Using MACE, MACE-MPA-0 calculations were carried out for 11 crystals of three elements. The table holds their calculated density and volume per atom. The mean atomic mass column followed directly from each formula and was not calculated.

```
crystal    structure  mean atomic mass (u)  density (g/cm³)  volume per atom (Å³)
BPS4             I-4                    28             2.41                19.487
Zr3Hf3O2        P321                   105             9.86                17.711
Ta5Nb2Ru7     P4/mmm                   128            13.19                16.169
LaLuO3         P-3m1                    72             8.26                14.550
TiRu2Mo       P4/mmm                    86             9.89                14.525
Al5Cu3Rh2         Cm                    53             6.11                14.450
Zr4SeO7         Pmm2                    46             5.44                14.137
ZrHfO4          Cmmm                    56             7.08                13.038
AgNbO3           R3c                    50             6.42                12.860
Ni3IrSi4          R3                    60             8.42                11.851
ScBN2           C2/m                    21             3.60                 9.667
```

Crystals with a higher density mostly had a higher mean atomic mass as well. TiRu2Mo and Zr3Hf3O2 went against this tendency. TiRu2Mo had the higher density (9.89 g/cm³ against 9.86 g/cm³), yet its mean atomic mass (86 u) was lower than that of Zr3Hf3O2 (105 u). Of all entries, Ta5Nb2Ru7 gave the highest density (13.19 g/cm³) and BPS4 the lowest (2.41 g/cm³).